**Fermi velocities in crystals with the rock-salt structure that contain tellurium**

The table holds calculated Fermi velocities. It covers 6 crystals with the rock-salt structure that contain tellurium. The calculations used PBE in Elk. The atomic positions and cells were relaxed with PBEsol before this step. The mass column needs no calculation. The formula fixes it.

| crystal | mean Fermi velocity (×10⁵ m/s) | mean atomic mass (u) |
|---|---|---|
| MnTe | 5.2 | 91.3 |
| BiTe | 12.3 | 168.3 |
| FeTe | 2.0 | 91.7 |
| AsTe | 15.1 | 101.3 |
| LaTe | 6.3 | 133.3 |
| CeTe | 1.0 | 133.9 |

The Fermi velocity is highest for AsTe, 15.1 ×10⁵ m/s, and lowest for CeTe, 1.0 ×10⁵ m/s. The Fermi velocity does not predict the mean atomic mass here. No clear tendency is visible.